In this example, VASP and HSE06 were used to calculate the minimum direct gaps for 6 crystals of space group I-42m that contain tellurium, and the results are collected in the table below. These calculations start from structures that had already been relaxed with r2SCAN. The mean atomic mass in the table is not a calculated result. It follows directly from the chemical formula.

| crystal | minimum direct gap (eV) | mean atomic mass (u) |
|---|---|---|
| Ag2HgSiTe4 | 0.594 | 119 |
| CdAg2GeTe4 | 0.531 | 114 |
| Mg2AlAuTe4 | 2.039 | 98 |
| Li2HgSiTe4 | 1.552 | 94 |
| Mg2GaCuTe4 | 1.891 | 87 |
| NaMg2AlTe4 | 3.039 | 76 |

A quick scan shows that the minimum direct gap ranges from 0.531 eV for CdAg2GeTe4 up to 3.039 eV for NaMg2AlTe4. One trend stands out: when the minimum direct gap is larger, the mean atomic mass is in most cases lower. Not every pair follows it. Compare Ag2HgSiTe4 and CdAg2GeTe4: the minimum direct gap of Ag2HgSiTe4 is 0.594 eV, that of CdAg2GeTe4 is 0.531 eV, but for the mean atomic mass we find 119 u for Ag2HgSiTe4 and 114 u for CdAg2GeTe4, so the mean atomic mass of Ag2HgSiTe4 is higher. If we average separately, the 3 crystals that contain magnesium reach a mean minimum direct gap of 2.323 eV, and the rest reach 0.892 eV.